# A table of change in volume per atom and maximum gap near the Fermi level for oxygen-doped crystals

The table gives calculated change in volume per atom and maximum gap near the Fermi level for 9 oxygen-doped crystals. The calculations were done in the unnamed code at the r2SCAN+rVV10 level.

```
crystal,crystal structure,defect,change in volume (%),max. gap near the Fermi level (eV)
ScZrAgS4,Imma,"O-doped, cell of 28 atoms",-2.733,0.83
Ag2HgSiSe2S2,C2,"O-doped, cell of 32 atoms",-2.551,0.77
GeSe,Pnma,"O-doped, cell of 32 atoms",-1.411,1.17
WMo3S8,P-6m2,"O-doped, cell of 36 atoms",-1.167,0.92
Sc3Ga2InN6,Cm,"O-doped, cell of 24 atoms",0.028,1.79
SiC,P3m1,"O-doped, cell of 70 atoms",0.151,1.74
CaF2,fluorite,"O-doped, cell of 48 atoms",0.307,6.28
Mg3N2,P6_3/mmc,"O-doped, cell of 70 atoms",0.792,1.70
CdSiN2,Pna2_1,"O-doped, cell of 32 atoms",0.993,1.65
```

Of all the crystals in the table, O-doped CaF2 has the largest maximum gap near the Fermi level (6.28 eV) and O-doped Ag2HgSiSe2S2 the smallest (0.77 eV). Most of the time, the crystals whose change in volume per atom is larger are also the ones whose maximum gap near the Fermi level is larger.

O-doped CdSiN2 and O-doped Sc3Ga2InN6 depart from this pattern. The change in volume per atom is larger for O-doped CdSiN2 (0.993 %) than for O-doped Sc3Ga2InN6 (0.028 %), yet the maximum gap near the Fermi level of O-doped CdSiN2, at 1.65 eV, is smaller than the 1.79 eV found for O-doped Sc3Ga2InN6. On average, the maximum gap near the Fermi level is 0.84 eV for the 3 crystals that contain sulfur and 2.39 eV for the rest.